# Debye temperature, shear modulus and basal-plane thermal expansion coefficient at 300 K of crystals that contain tin

PET-OMAD-S calculations with UPET 0.3.1 were performed for 8 crystals that contain tin, and the resulting Debye temperature, shear modulus and basal-plane thermal expansion coefficient at 300 K are given in the table. Unlike the other quantities, the mean atomic mass is fixed by the chemical formula and requires no calculation.

| crystal | structure | mean atomic mass (u) | elastic Debye temperature (K) | shear modulus (GPa) | basal-plane thermal expansion coefficient at 300 K (×10⁻⁶/K) |
|---|---|---|---|---|---|
| Si5Sn | P3m1 | 43 | 404.65 | 38.18 | 2 |
| SnO2 | I4_1/amd | 50 | 379.84 | 44.68 | -2 |
| NaSnP | P6_3mc | 58 | 244.89 | 17.93 | 18 |
| Si2GeSn | P-4m2 | 62 | 334.62 | 36.39 | 2 |
| KSnP | P6_3mc | 63 | 236.24 | 17.40 | 28 |
| SiSn | P3m1 | 73 | 274.05 | 27.69 | 3 |
| BaGaSnH | P3m1 | 82 | 244.38 | 26.14 | 13 |
| SnTe | R3m | 123 | 191.46 | 21.66 | 14 |

The upper end of the Debye temperature range is occupied by Si5Sn (404.65 K) and the lower end by SnTe (191.46 K). Crystals with a higher Debye temperature tend to show a higher shear modulus as well.

An exception is provided by Si5Sn and SnO2: Si5Sn has the higher Debye temperature (404.65 K against 379.84 K), yet its shear modulus is lower (38.18 GPa against 44.68 GPa). The mean Debye temperature is 337.77 K for the 3 members that contain silicon and 259.36 K for the remainder of the set.